Sheets that contain selenium and their ionisation energy and mean nearest-neighbour distance

I ran WC calculations in SIESTA for 9 sheets that contain selenium. The table gives their ionisation energy and mean nearest-neighbour distance.

```
crystal     ionisation energy (eV)  mean nearest-neighbour distance (Å)
ZrHf2Se6                     5.692                               2.6718
HfSe2                        5.589                               2.6653
Ga4TeSeS2                    5.652                               2.4155
CdMoSeO6                     8.285                               1.8333
ZrHfSe2S2                    5.745                               2.5848
ZrHfSn2Se8                   5.977                               2.6762
InSe                         5.975                               2.6640
GeSnSe4                      5.806                               2.6277
GaInSe2                      5.646                               2.5740
```

For ionisation energy, CdMoSeO6 is at the top with 8.285 eV. HfSe2 is at the bottom with 5.589 eV. Knowing the mean nearest-neighbour distance of a crystal here tells you little about its ionisation energy.